## Maximum shift of a host atom and defect formation energy of point defects in crystals that contain indium

The table lists the maximum shift of a host atom and defect formation energy of 12 point defects in crystals that contain indium, calculated with PBEsol in VASP 6.6.1.

```
crystal      crystal structure                                                                                               defect  max. shift of a host atom (Å)  defect formation energy (eV)
GaIn7N8                   P3m1                                                           In vacancy (site 5 of 7), cell of 47 atoms                           0.27                         6.583
Ga3InN4                   P3m1                                                                         In vacancy, cell of 31 atoms                           0.18                         5.751
ScInN2                    R-3m                                                                  In-on-Sc antisite, cell of 28 atoms                           0.05                         4.498
In5As2P3                  Imm2                                                            P vacancy (site 2 of 2), cell of 29 atoms                           0.38                         2.420
Al5InSb3As3               P3m1                                                    Al-on-Sb antisite (site 1 of 3), cell of 36 atoms                           0.12                         2.398
ScInPt                   P-62m                                                                         In vacancy, cell of 26 atoms                           0.38                         2.299
Sc2GaInO6                P-3m1                                                                    Cu interstitial, cell of 31 atoms                           0.81                         1.690
In4Sb2AsP                  R3m                                                                          P vacancy, cell of 31 atoms                           1.24                         1.557
In3Au2Sb                   R3m  Sb-on-Au antisite (next to 5 In and 3 Sb), +2% biaxial strain in the (0001) plane, cell of 24 atoms                           0.18                         1.351
InN                zinc blende                                                                     O interstitial, cell of 33 atoms                           0.57                         0.863
LiIn                 CsCl type                                                                     N interstitial, cell of 33 atoms                           0.42                         0.816
Zr4AlInN2                P-6m2                          Al-on-In antisite, −2% biaxial strain in the (0001) plane, cell of 32 atoms                           0.03                         0.040
```

The highest defect formation energy in the table belongs to the In vacancy in GaIn7N8, at 6.583 eV, and the lowest defect formation energy to the Al-on-In antisite in Zr4AlInN2, at 0.040 eV. We find no clear link between the maximum shift of a host atom and the defect formation energy in this set. Separating the 3 crystals that contain gallium from the rest gives mean defect formation energy values of 4.675 eV and 1.805 eV, respectively. We consider neutral defects only. Their energies are computed for atoms exchanged with the pure elements.